# Maximum atomic spin moment and volume per atom for crystals of space group Cmcm that contain sulfur

For 9 crystals of space group Cmcm that contain sulfur, the maximum atomic spin moment and volume per atom were calculated with PBE+U in VASP. The values are given below.

```
crystal    max. spin moment of an atom (μB)  volume per atom (Å³)
CsGdMgS3                               6.86                 29.79
EuLuCuS3                               6.73                 21.08
CsGd2CuS4                              6.86                 25.23
NiSO4                                  1.82                 11.11
MnSO4                                  4.67                 12.66
KGd2Cu3S5                              6.86                 20.97
LiFeSO4                                2.92                 11.35
RbGd2CuS4                              6.86                 24.36
KGd2CuS4                               6.86                 23.73
```

The maximum atomic spin moment and the volume per atom tend to increase together. KGd2Cu3S5 and EuLuCuS3 run against this. KGd2Cu3S5 has the larger maximum atomic spin moment (6.86 μB against 6.73 μB), but its volume per atom, 20.97 Å³, is smaller than the 21.08 Å³ of EuLuCuS3. Similar maximum atomic spin moment, different volume per atom: CsGdMgS3 has 6.86 μB and 29.79 Å³, EuLuCuS3 has 6.73 μB and 21.08 Å³. With only one element changing down its group, the volume per atom increases throughout: KGd2CuS4 23.73 Å³, RbGd2CuS4 24.36 Å³, CsGd2CuS4 25.23 Å³.